I ran r2SCAN calculations in VASP 6.6.1 for 10 crystals that contain oxygen, and the table below gives the mean nearest-neighbour distance, band gap and density that came out of them. I included the mean atomic mass, though it comes from the formula alone and not from the calculations.

```
crystal            mean nearest-neighbour distance (Å)  band gap (eV)  mean atomic mass (u)  density (g/cm³)
LaLuCO (R3m)                                      2.47          0.390                 85.47             8.59
MgCd5O6 (P31m)                                    2.10          0.614                 56.86             6.06
Mg5HgO6 (P-6m2)                                   2.06          0.261                 34.84             4.68
HfTaSiO6 (Imm2)                                   1.99          0.000                 53.72             9.23
Zr2HfSiO8 (Pmmm)                                  1.97          2.180                 43.08             6.18
LiNbO3 (R-3)                                      1.94          4.396                 29.57             4.43
TiZnO3 (R-3)                                      1.91          3.464                 32.25             5.17
MgSiO3 (R32)                                      1.84          6.098                 20.08             3.87
GaCuSiO4 (C2/m)                                   1.76          0.298                 32.19             5.25
MgZn2CdSi2O8 (C2)                                 1.74          3.186                 32.26             4.47
```

The mean atomic mass follows the mean nearest-neighbour distance fairly well, in the sense that crystals whose mean nearest-neighbour distance is larger mostly have a higher mean atomic mass too. Not every pair fits, though. LiNbO3 has a mean nearest-neighbour distance of 1.94 Å and MgZn2CdSi2O8 one of 1.74 Å, so LiNbO3 is the one with the larger mean nearest-neighbour distance, and still its mean atomic mass of 29.57 u is lower than the 32.26 u of MgZn2CdSi2O8. LaLuCO comes out with the largest mean nearest-neighbour distance in the table (2.47 Å), and MgZn2CdSi2O8 with the smallest mean nearest-neighbour distance (1.74 Å).

Calculations like these leave open whether all of the crystals can be made, and some have so far only been described on paper.